### Crystals that contain sodium: bulk modulus, formation energy, maximum zone-centre phonon frequency without LO shift and shear modulus

For 13 crystals that contain sodium, I give the bulk modulus, formation energy, maximum zone-centre phonon frequency without LO shift and shear modulus below. These are calculated values, obtained with PET-OMat-S as implemented in UPET.

```
crystal     structure  bulk modulus (GPa)  formation energy (eV/atom)  max. phonon at Γ, no LO shift (cm⁻¹)  shear modulus (GPa)
NaLaCu10       P6/mmm                91.9                     -0.0512                                   275                 36.7
Na2Al2SiPb       P4mm                30.7                     -0.0531                                   309                 13.2
Na6SiS          P-6m2                19.2                     -0.2759                                   235                  4.2
NaScZn4P4        P2/m                69.0                     -0.5379                                   330                 43.7
CsNaNbSe2        P3m1                23.9                     -0.5859                                   238                  8.7
BaNa2NCl       P4/mmm                29.8                     -0.7809                                   360                 19.8
NaInS2           R-3m                46.6                     -0.8790                                   271                 27.2
NaInS2          I-42d                31.0                     -0.8839                                   313                  9.8
Na2BeSnS4         I-4                35.1                     -0.8964                                   508                 15.4
NaNbCrS4         P2/m                41.4                     -0.9523                                   373                 23.1
Na6LiAgS4        C2/m                27.5                     -0.9895                                   500                 14.3
Na5AlSe2S2       P2_1                21.6                     -1.1294                                   410                  7.3
KNa2Cl3          Immm                19.7                     -1.9799                                   197                 11.1
```

On the whole, the shear modulus follows the bulk modulus: a higher bulk modulus mostly comes with a higher shear modulus. I note an exception in NaInS2 (I-42d) and Na6LiAgS4. The bulk modulus is 31.0 GPa for NaInS2 (I-42d) and 27.5 GPa for Na6LiAgS4, and the shear modulus is 9.8 GPa and 14.3 GPa, so the shear modulus of NaInS2 (I-42d) is lower. The shear modulus is highest for NaScZn4P4 and lowest for Na6SiS, at 43.7 GPa and 4.2 GPa respectively.